Calculated change in volume per atom and distance to the site's neighbours for point defects in crystals that contain nitrogen

The table below lists the change in volume per atom and distance to the site's neighbours of 11 point defects in crystals that contain nitrogen, as calculated with PET-OMat-S in UPET.

```
crystal,crystal structure,defect,change in volume (%),mean distance to neighbours (Å)
HfNbCN,R3m,"Zr-doped, cell of 28 atoms",0.88,2.2892
ZrHf2Ti2N5,I4/mmm,20% O,0.09,2.2652
ZnGaNO,Pca2_1,"P-doped, cell of 32 atoms",3.96,2.2505
Zr4HfN5,I4/mmm,25% Ti,-3.48,2.2436
BaNa2BrN,P4/mmm,12.5% Cd,1.15,2.1110
GaInN2,Cm,"C-doped, cell of 36 atoms",0.57,2.0605
GaAlN2,P-4m2,12.5% O,0.75,1.9674
Ge3N4,I-43d,6.25% C,0.97,1.9110
AlN,zinc blende,6.25% Ge,-0.16,1.9000
Si2N2O,Cmc2_1,8.33% Ga,1.80,1.8817
SiN2,Pa-3,"B-doped, cell of 48 atoms",-1.27,1.8623
```

Sorting the crystals by change in volume per atom gives no recognizable order in the distance to the site's neighbours. The distance to the site's neighbours is largest for Zr-doped HfNbCN, at 2.2892 Å, and smallest for B-doped SiN2, at 1.8623 Å. Of the crystals in the table, 3 contain hafnium. Their mean distance to the site's neighbours is 2.2660 Å, and that of the others 1.9930 Å.